**Table of point defects in crystals that contain gallium with change in volume per atom and distance to the site's neighbours**

The table lists change in volume per atom and distance to the site's neighbours for 14 point defects in crystals that contain gallium. I calculated all values with PBE+D3(BJ) in VASP 6.6.1.

| crystal | crystal structure | defect | change in volume (%) | mean distance to neighbours (Å) |
|---|---|---|---|---|
| Ga3InSe2S2 | P3m1 | Pb-doped, cell of 32 atoms | 2.7 | 2.75 |
| GaIn3N4 | P-43m | Cd-doped, cell of 32 atoms | 2.2 | 2.25 |
| Ga4Te2SeS | P3m1 | 6.25% Sn | 1.4 | 2.76 |
| GaP | zinc blende | Se-doped, cell of 32 atoms | 1.3 | 2.53 |
| Ga2In6Se5S3 | Pm | 20% Br | 1.1 | 2.82 |
| Ga2SeS | P3m1 | Br-doped, cell of 48 atoms | 1.1 | 2.67 |
| GaIn3Se3S | P3m1 | 16.7% Sb, −1.5% biaxial strain in the (0001) plane | 1.0 | 2.75 |
| GaSe | P6_3/mmc | Sn-doped, cell of 32 atoms | 0.9 | 2.64 |
| Ga6In2Te3Se5 | P3m1 | 5.56% Sn | 0.9 | 2.83 |
| Ga2TeSe | Cm | I-doped, cell of 36 atoms | 0.2 | 2.84 |
| Ga8Se5S3 | P3m1 | 4.17% Si | -0.6 | 2.38 |
| Ga2TeS | P-6m2 | 25% Zn, +1.5% biaxial strain in the (0001) plane | -1.1 | 2.55 |
| Ga2Tl2TeSe3 | P3m1 | 25% Mg | -3.3 | 2.77 |
| Al2GaB3P3N3 | P-62m | Si-doped, cell of 36 atoms | -3.7 | 1.70 |

The distance to the site's neighbours ranges from 1.70 Å for Si-doped Al2GaB3P3N3 to 2.84 Å for I-doped Ga2TeSe. Sorting by distance to the site's neighbours gives no clear order in the change in volume per atom.

Compare GaIn3Se3S with 16.7% Sb and Ga2Tl2TeSe3 with 25% Mg: distance to the site's neighbours 2.75 Å and 2.77 Å, nearly equal. Change in volume per atom 1.0 % and -3.3 %, clearly apart. 10 crystals contain selenium. Their distance to the site's neighbours averages 2.72 Å, against 2.26 Å for the remaining ones.